# Table of maximum shift of a host atom, outward shift of the neighbours and defect formation energy for point defects in crystals that contain tellurium

For 18 point defects in crystals that contain tellurium, I calculated the maximum shift of a host atom, outward shift of the neighbours and defect formation energy with PBE+D3(BJ) in VASP. The results are in the table below.

| crystal | crystal structure | defect | max. shift of a host atom (Å) | mean outward shift of neighbours (Å) | defect formation energy (eV) |
|---|---|---|---|---|---|
| NbWTe2Se2 | P3m1 | Nb-on-W antisite, cell of 24 atoms | 0.04 | 0.0 | -1.1 |
| Mo2TeSe3 | P3m1 | Se-on-Te antisite, −1.5% biaxial strain in the (0001) plane, cell of 24 atoms | 0.03 | 0.0 | -0.8 |
| ZrHf3Te3Se5 | Pm | Zr-on-Hf antisite (site 3 of 3), cell of 24 atoms | 0.03 | 0.0 | -0.1 |
| Pt3TeSe2S3 | Cm | S-on-Se antisite (site 1 of 2), cell of 27 atoms | 0.04 | 0.0 | -0.1 |
| BiSb3Te6 | Pm | Sb-on-Te antisite (site 4 of 6), cell of 30 atoms | 0.16 | -0.1 | 0.5 |
| Mo2TeSeS2 | P3m1 | Se-on-S antisite (site 1 of 2), −3% biaxial strain in the (0001) plane, cell of 24 atoms | 0.03 | 0.0 | 0.6 |
| TiMo3Te4S4 | P3m1 | Te-on-S antisite (site 1 of 4), cell of 36 atoms | 0.13 | 0.1 | 0.7 |
| Sb2Te2S | P1 | Te-on-Sb antisite (site 3 of 6), cell of 30 atoms | 0.18 | 0.0 | 1.0 |
| In4TeSeS2 | P3m1 | In vacancy (site 1 of 4), cell of 31 atoms | 2.61 | -0.7 | 1.3 |
| Pt3TeSe5 | Cm | Te-on-Pt antisite (next to 5 Se and 1 Te), cell of 27 atoms | 0.28 | 0.2 | 1.6 |
| Sb2TeSeS | R3m | Se-on-Sb antisite (6-fold site), cell of 35 atoms | 0.13 | -0.1 | 1.6 |
| Sb2TeSe2 | R-3m | Sb vacancy, cell of 34 atoms | 0.17 | 0.0 | 1.7 |
| BiSb3Te4Se2 | R3m | Te vacancy (site 4 of 4), cell of 29 atoms | 0.24 | -0.2 | 1.7 |
| BiSbTe3 | Pmc2_1 | Bi vacancy (site 2 of 2), cell of 39 atoms | 1.39 | -0.3 | 1.9 |
| Bi5SbTe6 | P3m1 | Te vacancy (site 3 of 6), cell of 35 atoms | 0.17 | -0.2 | 2.0 |
| BiSb3Te5Se | Cm | Sb vacancy (site 2 of 3), cell of 29 atoms | 0.18 | 0.0 | 2.0 |
| Ga4TeSeS2 | R3m | Se vacancy, cell of 31 atoms | 0.19 | -0.2 | 2.9 |
| W3MoTe4S4 | P3m1 | W vacancy (site 2 of 3), cell of 35 atoms | 0.19 | 0.0 | 3.5 |

The maximum shift of a host atom and the defect formation energy tend to rise together: crystals with a larger maximum shift of a host atom mostly show a higher defect formation energy. An exception can be seen in the In vacancy in In4TeSeS2, whose maximum shift of a host atom (2.61 Å) is larger than that of the Te vacancy in Bi5SbTe6 (0.17 Å), while its defect formation energy (1.3 eV) is lower than that of the Te vacancy in Bi5SbTe6 (2.0 eV).

The defect energies are for neutral defects, with atoms exchanged with the pure elements.